# Surface energy, ionisation energy, mean nearest-neighbour distance and electron affinity computed for films that contain cadmium

VASP 6.6.1 was used to calculate surface energy, ionisation energy, mean nearest-neighbour distance and electron affinity at the r2SCAN level for 14 films that contain cadmium, and the table reports the values obtained.

```
crystal           crystal structure    film  surface energy (J/m²)  ionisation energy (eV)  mean nearest-neighbour distance (Å)  electron affinity (eV)
MgCd2Te2Se(010)                  Cm   4.5 Å                  0.279                   5.983                                2.618                    3.27
CdPbSeS(11-20)                  R3m   8.1 Å                  0.320                   5.003                                2.677                    3.12
CdGeP2(110)                   I-42d   8.1 Å                  0.720                   5.564                                2.352                    4.44
CdSiTeC(11-20)                  R3m   5.8 Å                  0.511                   5.329                                2.058                    4.44
Zn2CdHg3Te6(010)                 Cm  13.4 Å                  0.166                   5.354                                2.696                    4.08
CdHgSeS(11-20)                  R3m   4.2 Å                  0.240                   5.857                                2.504                    4.02
CdBiS2Br(010)                  C2/m   4.0 Å                  0.234                   6.565                                2.580                    3.85
ZnCdO2(010)                      Cm   5.1 Å                  1.000                   5.911                                1.971                    4.55
Na4ZnCdS4(001)                 I222  21.8 Å                  0.347                   5.047                                2.549                    2.33
ZnCd2SeS2(100)                I-4m2   4.1 Å                  0.358                   5.899                                2.384                    3.53
Cd3Te2Se(010)                  Imm2   6.7 Å                  0.296                   5.665                                2.701                    3.79
Mg2Cd3Te5(11-20)                R3m   4.6 Å                  0.271                   5.862                                2.742                    3.12
Cd2P3I(001)                    C2/c   3.7 Å                  0.418                   4.966                                2.432                    3.47
BeCd4Te3Se2(010)                 Cm   6.5 Å                  0.316                   5.737                                2.534                    3.69
```

Mean nearest-neighbour distance ranges from 1.971 Å for ZnCdO2(010) to 2.742 Å for Mg2Cd3Te5(11-20). Crystals with a larger mean nearest-neighbour distance mostly have a lower surface energy. The tendency does not hold for CdPbSeS(11-20) compared with CdHgSeS(11-20). Although the mean nearest-neighbour distance of CdPbSeS(11-20) is larger (2.677 Å against 2.504 Å), its surface energy, 0.320 J/m², is higher than the 0.240 J/m² of CdHgSeS(11-20).